Computed work function and net spin moment per atom in sheets that contain vanadium

Calculations with r2SCAN in VASP 6.6.1 give the work function and net spin moment per atom of the 9 sheets that contain vanadium listed here. The geometries come from an earlier relaxation with PBEsol.

| crystal | work function (eV) | net moment per atom (μB) |
|---|---|---|
| VSnSe2S2 | 5.88 | 0.18 |
| Zr2V2Se5S3 | 5.65 | 0.18 |
| ZrHfV2Se5S3 | 5.64 | 0.19 |
| Hf2V2Se5S3 | 5.64 | 0.19 |
| V3SnS8 | 5.95 | 0.25 |
| VFeI6 | 5.67 | 0.38 |
| VFeBr6 | 6.08 | 0.38 |
| VCl3 | 6.19 | 0.50 |
| VCrCl6 | 6.25 | 0.62 |

The 5 crystals that contain sulfur have a mean net spin moment per atom of 0.20 μB, compared with 0.47 μB for the others. As a rule, the crystals with the larger net spin moment per atom are also those whose work function is larger. One counterexample is ZrHfV2Se5S3, whose net spin moment per atom of 0.19 μB is larger than that of VSnSe2S2 (0.18 μB), although its work function, 5.64 eV, is smaller than the 5.88 eV of VSnSe2S2.